For this report, 8 crystals that contain oxygen were studied. Their effective hole mass and band gap, as calculated with AM05 in Elk, are shown in the table. The crystal structures used here had been relaxed beforehand with a different method, PBEsol. The mean atomic mass is included for comparison. It is found from the formula rather than from the calculations.

```
crystal	structure	hole mass (mₑ)	mean atomic mass (u)	band gap (eV)
CeSeO	half-Heusler	1.16	78.4	1.019
CeTeO	half-Heusler	1.20	94.6	0.764
Sr3SeO2	P-3m1	0.60	62.3	1.586
HfO2	fluorite	0.71	70.2	3.761
ZrO2	fluorite	0.70	41.1	3.328
TiO2	fluorite	0.57	26.6	1.078
CeSO	half-Heusler	1.20	62.7	1.195
TiSnO3	P4mm	0.47	42.9	0.906
```

For TiO2 0.57 mₑ, ZrO2 0.70 mₑ, HfO2 0.71 mₑ, where only one element is replaced by the next one down its group, the effective hole mass goes up with each step. Crystals with a larger effective hole mass mostly have a higher mean atomic mass as well, although this is a tendency and not a strict rule. An exception is CeSO: its effective hole mass is larger than that of CeSeO (1.20 mₑ against 1.16 mₑ), yet its mean atomic mass is lower (62.7 u against 78.4 u).